Tabulated maximum zone-centre phonon frequency without LO shift, bulk modulus and mean nearest-neighbour distance for crystals of space group R3m

For 9 crystals of space group R3m, the maximum zone-centre phonon frequency without LO shift, bulk modulus and mean nearest-neighbour distance were computed with CP2K using PBE+D4. The values are collected in the table below.

| crystal | max. phonon at Γ, no LO shift (cm⁻¹) | bulk modulus (GPa) | mean nearest-neighbour distance (Å) |
|---|---|---|---|
| BiSbSe3 | 195.7 | 42.53 | 2.8778 |
| InSbSe3 | 207.3 | 38.78 | 2.7774 |
| As2Te2Se | 211.0 | 50.66 | 2.7839 |
| GaInTeSe | 258.9 | 30.10 | 2.6472 |
| In5As4P | 309.7 | 56.12 | 2.6239 |
| AlGaSbAs | 362.8 | 58.67 | 2.5153 |
| Al2AsP | 425.5 | 79.93 | 2.3863 |
| GaBP2 | 733.3 | 108.33 | 2.0642 |
| ZnSiN2 | 1006.3 | 178.48 | 1.7799 |

The table shows a general tendency for the maximum zone-centre phonon frequency without LO shift to decrease with increasing mean nearest-neighbour distance, even if individual crystals depart from it. The tendency is not without exceptions. Thus As2Te2Se has a larger mean nearest-neighbour distance than InSbSe3 (2.7839 Å against 2.7774 Å), yet its maximum zone-centre phonon frequency without LO shift is higher: 211.0 cm⁻¹ compared with 207.3 cm⁻¹. At the upper end of the mean nearest-neighbour distance values stands BiSbSe3 with 2.8778 Å. The lower end is held by ZnSiN2, with 1.7799 Å.